Crystals that contain rhodium: c-axis product of resistivity and mean free path and volume per atom

The table lists the c-axis product of resistivity and mean free path and volume per atom of 9 crystals that contain rhodium, calculated with r2SCAN in the unnamed plane-wave code. The mean atomic mass is not a calculated result. It follows directly from the formula.

| crystal | mean atomic mass (u) | c-axis product of resistivity and mean free path (×10⁻¹⁶ Ω m²) | volume per atom (Å³) |
|---|---|---|---|
| Cu2AgRh (P4/mmm) | 84.47 | 8.00 | 13.4 |
| RhRu (WC type) | 101.99 | 5.18 | 13.6 |
| RhRu (P-3m1) | 101.99 | 6.41 | 13.6 |
| Al3CoRh (P3m1) | 48.56 | 11.12 | 14.3 |
| PtRh (P-3m1) | 149.00 | 6.63 | 14.6 |
| Ti3Rh2Mo (P4/mmm) | 74.23 | 19.94 | 15.0 |
| YRh2Si2 (I4/mmm) | 70.18 | 11.34 | 16.3 |
| In3Rh2 (P-3m1) | 110.06 | 12.37 | 19.2 |
| SrRhAs (P6_3/mmc) | 88.48 | 59.06 | 23.1 |

The c-axis product of resistivity and mean free path ranges from 5.18 ×10⁻¹⁶ Ω m² for RhRu (WC type) to 59.06 ×10⁻¹⁶ Ω m² for SrRhAs. The volume per atom and the c-axis product of resistivity and mean free path tend to rise together: a larger volume per atom usually comes with a larger c-axis product of resistivity and mean free path. RhRu (WC type) and Cu2AgRh go against this tendency. RhRu (WC type) has the larger volume per atom (13.6 Å³ against 13.4 Å³), yet its c-axis product of resistivity and mean free path is smaller: 5.18 ×10⁻¹⁶ Ω m² against 8.00 ×10⁻¹⁶ Ω m².